Crystals that contain germanium: formation energy, density and volume per atom

The formation energy, density and volume per atom given here for 15 crystals that contain germanium are results of PBEsol calculations carried out with the unnamed code.

```
crystal,formation energy (eV/atom),density (g/cm³),volume per atom (Å³)
Ge2BiSb3Se8 (Cm),-0.198,6.0,26.782
GeSn2C (P-4m2),0.629,6.2,21.648
Ge3Se2S (C2/m),-0.248,5.5,20.669
Ta3WSi4Ge4 (Cm),-0.353,10.5,14.856
W4SiGe7 (Imm2),-0.074,12.0,14.719
Ti2NbSi4Ge2 (C222),-0.597,5.7,14.539
ZrTi2VSi6Ge2 (C222),-0.561,5.3,14.491
NiRuGe (P4/nmm),-0.139,10.0,12.835
Hf2GeN4 (I-42d),-1.086,9.2,12.578
Hf4SiGeSn2O16 (P-4m2),-2.643,7.5,12.102
HfSi4GeN8 (Pm),-0.993,4.8,11.696
Cd2GeSnO6 (R3),-1.453,7.5,11.353
MgCdGeSnO6 (R3),-1.792,6.4,10.973
Ni2GeO4F2 (Pnma),-1.315,5.3,10.227
ZrSi4GeN8 (C2/m),-0.806,4.8,9.502
```

Where the formation energy is higher, the volume per atom is usually larger too. ZrSi4GeN8 does not follow this tendency. Compared with Hf4SiGeSn2O16, it has the higher formation energy (−0.806 eV/atom against −2.643 eV/atom), but the smaller volume per atom (9.502 Å³ against 12.102 Å³). The highest formation energy in the table is found for GeSn2C (0.629 eV/atom), the lowest for Hf4SiGeSn2O16 (−2.643 eV/atom).